Data set: densities of states near the Fermi level of crystals that contain tin

The data set covers 12 crystals that contain tin. Their densities of states near the Fermi level are computed values, from r2SCAN calculations run in the unnamed code. The calculations use structures previously relaxed with a different method, PBEsol. Please note that the mean atomic mass is fixed by the formula alone and is not one of the calculated quantities. Please bear in mind that some of these crystals exist only on paper, and calculations like these do not show which can be made.

| crystal | structure | mean atomic mass (u) | DOS within 0.2 eV of the Fermi level (states/eV per atom) |
|---|---|---|---|
| Si2GeSnC2 | Imm2 | 45 | 0.230 |
| Si4GeSn5 | R3m | 78 | 0.151 |
| SnPbSO2 | I4mm | 78 | 0.302 |
| Si3GeSn4 | R3m | 79 | 0.154 |
| Ni4CuAgSn2 | Pm | 80 | 0.570 |
| Ge3Sn | C2/m | 84 | 0.054 |
| Ni3Ag3Sn2 | P4mm | 92 | 0.571 |
| Hf2GeSnC2 | Imm2 | 95 | 0.238 |
| CuAg4PdSn2 | Pm | 105 | 0.290 |
| AgSn3 | P-6m2 | 116 | 0.436 |
| CdSnTe2 | R-3m | 122 | 0.215 |
| CuAu5Sn2 | Pmm2 | 161 | 0.280 |

Sorting by mean atomic mass does not bring the values of density of states near the Fermi level into any recognisable order. Si3GeSn4 and Ni4CuAgSn2 have nearly the same mean atomic mass (79 u and 80 u) but clearly different values of density of states near the Fermi level (0.154 states/eV per atom and 0.570 states/eV per atom). The values of density of states near the Fermi level span from 0.054 states/eV per atom (Ge3Sn) up to 0.571 states/eV per atom (Ni3Ag3Sn2). The 4 crystals that contain silver have a mean density of states near the Fermi level of 0.467 states/eV per atom. For the remaining entries the mean is 0.203 states/eV per atom.